The table lists 16 films that contain gallium with their ionisation energy, electron affinity and band gap, all calculated with PBE+D3 in CP2K 2026.2. These values rest on structures relaxed earlier with PBEsol.

```
crystal             crystal structure                    film  ionisation energy (eV)  electron affinity (eV)  band gap (eV)
GaIn4As3P2(11-20)                 R3m                   4.2 Å                    5.24                   3.593          1.647
Al5GaN6(10-10)                   P31m                   9.4 Å                    5.87                   3.027          2.842
AlGaBi2(11-20)                   P3m1                  11.2 Å                    4.35                   3.850          0.500
BaLiGaP2(100)                   I-4m2                   4.0 Å                    3.65                   2.643          1.003
AlGaInAs3(100)                   Imm2                   8.2 Å                    4.98                   4.012          0.969
Ga4InSb5(11-20)                   R3m                   8.8 Å                    4.49                   3.916          0.578
Al2GaN3(110)                        –  9 Å, Ga at the surface                    4.57                   4.164          0.405
GaAlN2(010)                        Cm                   4.7 Å                    5.46                   3.758          1.699
Ga3Sb2As(11-20)                  P3m1                   4.2 Å                    4.91                   3.793          1.120
LaGaO3(001)                      Pnma                   8.3 Å                    6.01                   3.335          2.671
Ga2In3As2P3(11-20)                R3m                   6.1 Å                    5.17                   4.675          0.496
AlGaAsN(11-20)                    R3m                   3.6 Å                    5.65                   3.422          2.225
Al2GaIn3N6(010)                    Cm                   5.0 Å                    4.99                   4.385          0.610
GaAlSb2(100)                    P-4m2                  15.2 Å                    4.62                   4.134          0.487
GaIn2As3(100)                    Imm2                   8.4 Å                    4.88                   3.902          0.979
Li2Ga2Se3S(010)                    Cm                   3.9 Å                    6.37                   3.599          2.768
```

In most cases a crystal whose band gap is larger than another's also has an ionisation energy that is higher. One case against the tendency: BaLiGaP2(100) has a band gap of 1.003 eV and Ga2In3As2P3(11-20) one of 0.496 eV, but the ionisation energy of BaLiGaP2(100) (3.65 eV) is lower than that of Ga2In3As2P3(11-20) (5.17 eV). No crystal here has an ionisation energy above that of Li2Ga2Se3S(010), which is 6.37 eV, and none has one below that of BaLiGaP2(100), which is 3.65 eV.